**Band gaps for a set of crystals of space group I-4**

For 10 crystals of space group I-4 we tabulate the band gaps. These are computed results, obtained with PBE using VASP. Unlike the other columns, the mean atomic mass is fixed by the formula and was not computed.

```json
[
  {"crystal": "ZnCdTeS4", "band gap (eV)": 1.0, "mean atomic mass (u)": 61.9},
  {"crystal": "Ag2HgSiSe4", "band gap (eV)": 0.3, "mean atomic mass (u)": 95.0},
  {"crystal": "MgAlPS4", "band gap (eV)": 0.8, "mean atomic mass (u)": 30.1},
  {"crystal": "CdAg2SiTe4", "band gap (eV)": 0.5, "mean atomic mass (u)": 108.3},
  {"crystal": "BeCu2GeSe4", "band gap (eV)": 0.3, "mean atomic mass (u)": 65.6},
  {"crystal": "Ge4N3", "band gap (eV)": 0.0, "mean atomic mass (u)": 47.5},
  {"crystal": "ZnRu2Te4", "band gap (eV)": 0.0, "mean atomic mass (u)": 111.1},
  {"crystal": "Ga6H", "band gap (eV)": 0.0, "mean atomic mass (u)": 59.9},
  {"crystal": "P4C", "band gap (eV)": 0.4, "mean atomic mass (u)": 27.2},
  {"crystal": "BiSbS4", "band gap (eV)": 1.4, "mean atomic mass (u)": 76.5}
]
```

If we separate out the 3 crystals that contain sulfur, their mean band gap comes to 1.1 eV, compared with 0.2 eV for the rest. Knowing the mean atomic mass of a crystal here tells us little about its band gap.